**Comparing minimum direct gaps among crystals that contain aluminium**

For 11 crystals that contain aluminium, we collect here the minimum direct gaps as calculated with GLLB-SC using GPAW. Before these calculations, all structures were relaxed with PBEsol. Unlike the other columns, the mean atomic mass comes from the formula alone rather than from the calculations.

<table>
<tr><th>crystal</th><th>structure</th><th>minimum direct gap (eV)</th><th>mean atomic mass (u)</th></tr>
<tr><td>AlGa2Sb3</td><td>Imm2</td><td>1.0</td><td>88.6</td></tr>
<tr><td>AlInSbAs</td><td>R3m</td><td>0.4</td><td>84.6</td></tr>
<tr><td>Al3InAs4</td><td>P-43m</td><td>2.4</td><td>61.9</td></tr>
<tr><td>AlGa2As2P</td><td>Imm2</td><td>2.0</td><td>57.9</td></tr>
<tr><td>Al5GaAs6</td><td>Pmm2</td><td>2.5</td><td>54.5</td></tr>
<tr><td>AlGaAsP</td><td>Pm</td><td>2.4</td><td>50.7</td></tr>
<tr><td>SrZrAl2O6</td><td>P4/mmm</td><td>4.5</td><td>32.9</td></tr>
<tr><td>YSc2AlN4</td><td>Cm</td><td>2.6</td><td>32.7</td></tr>
<tr><td>AlAsO4</td><td>I-4</td><td>8.0</td><td>27.7</td></tr>
<tr><td>Sc3AlN4</td><td>P-6m2</td><td>3.3</td><td>27.2</td></tr>
<tr><td>Al5BN6</td><td>R3</td><td>6.6</td><td>19.1</td></tr>
</table>

The mean atomic mass and the minimum direct gap tend to run counter to each other, with a higher mean atomic mass generally accompanied by a smaller minimum direct gap. AlGa2Sb3 does not fit this tendency: its mean atomic mass is higher than that of AlInSbAs (88.6 u against 84.6 u), yet its minimum direct gap is larger (1.0 eV against 0.4 eV). The 4 crystals that contain gallium have a mean minimum direct gap of 2.0 eV, compared with 4.0 eV for the rest. Among these crystals, AlAsO4 has the largest minimum direct gap at 8.0 eV, while AlInSbAs has the smallest at 0.4 eV. The mean atomic mass of AlAsO4, 27.7 u, is close to that of Sc3AlN4, 27.2 u. Their minimum direct gap values, however, are clearly apart (8.0 eV for AlAsO4 and 3.3 eV for Sc3AlN4).